Calculated gap between filled and empty levels and defect formation energy of point defects in crystals that contain zirconium

This table holds calculated gap between filled and empty levels and defect formation energy for 6 point defects in crystals that contain zirconium. I ran the calculations in Quantum ESPRESSO 7.5 at the PBEsol level.

```json
[
  {"crystal": "ZrCoSb", "crystal structure": "half-Heusler", "defect": "H interstitial, cell of 25 atoms", "gap between filled and empty levels (eV)": 0.000, "defect formation energy (eV)": 0.97},
  {"crystal": "Zr2SiGeO8", "crystal structure": "I-4", "defect": "O vacancy (next to 1 Ge), cell of 23 atoms", "gap between filled and empty levels (eV)": 2.768, "defect formation energy (eV)": 3.90},
  {"crystal": "Zr2HfS6", "crystal structure": "–", "defect": "S vacancy (next to 1 Hf and 2 Zr), sheet, cell of 26 atoms", "gap between filled and empty levels (eV)": 0.000, "defect formation energy (eV)": 3.07},
  {"crystal": "ZrTi2Pb3O9", "crystal structure": "P4mm", "defect": "O vacancy (site 2 of 6), cell of 29 atoms", "gap between filled and empty levels (eV)": 0.000, "defect formation energy (eV)": 5.11},
  {"crystal": "ZrGeO4", "crystal structure": "Cmmm", "defect": "Ge vacancy, cell of 23 atoms", "gap between filled and empty levels (eV)": 0.280, "defect formation energy (eV)": 10.33},
  {"crystal": "Ba2ZrHfO6", "crystal structure": "Fm-3m", "defect": "Zr-on-Hf antisite, cell of 40 atoms", "gap between filled and empty levels (eV)": 3.291, "defect formation energy (eV)": 0.43}
]
```

There is no clear tendency linking the gap between filled and empty levels with the defect formation energy among these crystals. The defects carry no charge, and each energy assumes that atoms are exchanged with the pure elements.